I used VASP with r2SCAN to calculate the density of states near the Fermi level and mean nearest-neighbour distance for 10 crystals that contain tin. The table gives the values I obtained. I added the mean atomic mass for comparison. It is taken from the formula and is not an output of the calculations.

| crystal | structure | DOS within 0.2 eV of the Fermi level (states/eV per atom) | mean atomic mass (u) | mean nearest-neighbour distance (Å) |
|---|---|---|---|---|
| GeSn | zinc blende | 0.0 | 95.7 | 2.6543 |
| Sn2SbI | P-6m2 | 0.1 | 121.5 | 3.1806 |
| GeSn2Pb3 | P3m1 | 0.2 | 155.3 | 2.8121 |
| CoAuSn2 | P-3m1 | 0.5 | 123.3 | 2.6179 |
| TaSn | zinc blende | 1.0 | 149.8 | 2.7245 |
| AuPd2SnSb | P3m1 | 0.4 | 130.1 | 2.7209 |
| Ge4SnPb | I-4m2 | 0.1 | 102.7 | 2.5735 |
| Zr2Ge2SnC | I-4m2 | 0.4 | 76.4 | 2.4117 |
| CuAgAu2Sn2 | Immm | 0.3 | 133.8 | 2.7484 |
| Ga2CdSnO6 | P-6m2 | 0.1 | 46.7 | 2.0154 |

Crystals with a higher mean atomic mass mostly have a larger mean nearest-neighbour distance as well, though this is a tendency and not a strict rule. An example that breaks the pattern is TaSn compared with Sn2SbI. Its mean atomic mass (149.8 u) is higher than that of Sn2SbI (121.5 u), and still its mean nearest-neighbour distance (2.7245 Å) is smaller than the 3.1806 Å of Sn2SbI. At the top of the range for mean nearest-neighbour distance is Sn2SbI with 3.1806 Å, and at the bottom is Ga2CdSnO6 with 2.0154 Å.